Entropy at 298 K, isotopically pure lattice thermal conductivity at 300 K and Grüneisen parameter of crystals that contain scandium

For 16 crystals that contain scandium, we compute the entropy at 298 K, isotopically pure lattice thermal conductivity at 300 K and Grüneisen parameter with PET-OMAD-S, using UPET 0.3.1, and collect the results in the table below.

| crystal | structure | entropy at 298 K (J/(K·mol of atoms)) | lattice thermal conductivity at 300 K, single isotopes (W/(m K)) | Grüneisen parameter at 300 K |
|---|---|---|---|---|
| ScInN2 | P-4m2 | 20 | 56 | 0.591 |
| ScAlN2 | P-4m2 | 14 | 95 | 0.787 |
| ScAl2N3 | I-4m2 | 13 | 103 | 0.810 |
| ScPO4 | I4_1/amd | 14 | 16 | 0.888 |
| ScPdSb | half-Heusler | 35 | 13 | 1.611 |
| ScNiSb | half-Heusler | 31 | 13 | 1.639 |
| Sc2AlN3 | P-3m1 | 14 | 20 | 1.652 |
| ScAuSn | half-Heusler | 37 | 9 | 1.771 |
| Sc2InN3 | P-3m1 | 19 | 11 | 1.846 |
| YScInN3 | P3m1 | 21 | 8 | 1.891 |
| ScGaN2 | R-3m | 18 | 11 | 1.900 |
| Sc2AlInN4 | R-3m | 17 | 9 | 1.947 |
| YSc2InN4 | R-3m | 19 | 9 | 2.024 |
| Sc2GaN3 | P-3m1 | 17 | 10 | 2.034 |
| ScGaInN3 | P3m1 | 21 | 5 | 2.066 |
| LaScO3 | P-6m2 | 23 | 11 | 2.381 |

The isotopically pure lattice thermal conductivity at 300 K ranges from 5 W/(m K) for ScGaInN3 up to 103 W/(m K) for ScAl2N3. As a rule, the table shows a smaller Grüneisen parameter for crystals whose isotopically pure lattice thermal conductivity at 300 K is higher. The trend breaks for LaScO3 and YScInN3. Although the isotopically pure lattice thermal conductivity at 300 K of LaScO3 is higher (11 W/(m K), compared with 8 W/(m K) for YScInN3), the Grüneisen parameter of LaScO3 is larger (2.381, compared with 1.891). The 4 crystals that contain aluminium have a mean isotopically pure lattice thermal conductivity at 300 K of 57 W/(m K), while the others average 14 W/(m K). Along Sc2AlN3 20 W/(m K), Sc2GaN3 10 W/(m K), Sc2InN3 11 W/(m K), where each step swaps one element for the next member of its group, the isotopically pure lattice thermal conductivity at 300 K shows no consistent trend.